Poisson's ratio, shear modulus, Fermi velocity and elastic constant C11 of crystals that contain palladium

The following table contains calculated values: the Poisson's ratio, shear modulus, Fermi velocity and elastic constant C11 of 7 crystals that contain palladium, obtained with r2SCAN+rVV10 in VASP.

| crystal | structure | Poisson's ratio | shear modulus (GPa) | mean Fermi velocity (×10⁵ m/s) | C11 (GPa) |
|---|---|---|---|---|---|
| Hf2Pd | I4/mmm | 0.32 | 60.6 | 5.1 | 246.93 |
| Au3Pd | P-6m2 | 0.41 | 32.1 | 8.6 | 235.51 |
| Zr2Pd | I4/mmm | 0.33 | 52.7 | 4.6 | 216.06 |
| CuPd | CsCl type | 0.36 | 54.1 | 4.1 | 210.35 |
| Ag3Pd | P-6m2 | 0.36 | 40.8 | 9.3 | 197.83 |
| HgPd3 | Cu3Au type | 0.40 | 36.6 | 3.6 | 189.37 |
| Al2AuPd | Heusler | 0.38 | 42.0 | 13.2 | 186.93 |

Au3Pd shows the highest Poisson's ratio in the table (0.41), while the lowest belongs to Hf2Pd (0.32). The shear modulus and the Poisson's ratio tend to move in opposite directions: where the shear modulus is higher, the Poisson's ratio is usually lower. Not every pair follows this pattern. For CuPd the shear modulus is 54.1 GPa and for Zr2Pd it is 52.7 GPa, so CuPd has the higher shear modulus, yet the Poisson's ratio of CuPd, 0.36, is higher than the 0.33 of Zr2Pd.